The table lists transverse speed of sound, elastic constant C11 and elastic constant C12 for 10 crystals of space group P4mm. All values were calculated at the PBEsol level with VASP.

```
crystal	transverse speed of sound (km/s)	C11 (GPa)	C12 (GPa)
CsKIBr	1.19	20.2	13.4
NaScCdHg	1.65	52.3	36.3
GaCoAgAu	1.83	193.6	115.3
Cs2Mg2SbP	1.95	54.7	6.6
Rb2Mg2SbP	2.17	60.3	7.8
TiPbTeO2	2.23	188.8	70.3
CsNbO3	2.46	148.3	95.8
K2Mg2SbP	2.55	65.1	7.9
WSeO6	3.43	320.9	122.0
Ba2TiSnO6	3.77	303.3	88.6
```

On the whole, the elastic constant C12 is higher in crystals whose elastic constant C11 is higher. Cs2Mg2SbP breaks the pattern when set beside CsKIBr. Its elastic constant C11 is higher (54.7 GPa against 20.2 GPa). Its elastic constant C12, however, is lower (6.6 GPa against 13.4 GPa). The comparison of Rb2Mg2SbP with NaScCdHg gives one more exception. Here Rb2Mg2SbP has the higher elastic constant C11 of the two, at 60.3 GPa compared with 52.3 GPa. But Rb2Mg2SbP has a lower elastic constant C12, at 7.8 GPa compared with 36.3 GPa for NaScCdHg.